For 8 crystals of space group C2/m, the density, volume per atom and density of states near the Fermi level were calculated with PBEsol using the unnamed plane-wave code, and the results are given below.

| crystal | density (g/cm³) | volume per atom (Å³) | DOS within 0.2 eV of the Fermi level (states/eV per atom) |
|---|---|---|---|
| WMo | 15.0 | 15.5 | 0.526 |
| Ag2Au3Sn | 14.3 | 17.9 | 0.234 |
| CoNi2Pt | 13.1 | 11.8 | 1.234 |
| In2Au3Sn | 12.5 | 20.8 | 0.287 |
| Cu5Pt | 11.7 | 12.1 | 0.328 |
| Ni7Pt | 11.4 | 11.1 | 1.571 |
| NbRu4Mo | 11.3 | 14.6 | 1.196 |
| Ni7Pd | 9.8 | 11.0 | 1.613 |

Among the listed crystals, the volume per atom of In2Au3Sn is largest and that of Ni7Pd is smallest, with 20.8 Å³ and 11.0 Å³ respectively. In general, a higher density of states near the Fermi level goes with a smaller volume per atom in this table, although the relation does not hold for every pair. Against this tendency, the volume per atom of WMo (15.5 Å³) is larger than that of Cu5Pt (12.1 Å³), even though the density of states near the Fermi level of WMo (0.526 states/eV per atom) is higher than that of Cu5Pt (0.328 states/eV per atom). The 3 crystals that contain nickel have a mean volume per atom of 11.3 Å³, the remaining ones a mean of 16.2 Å³.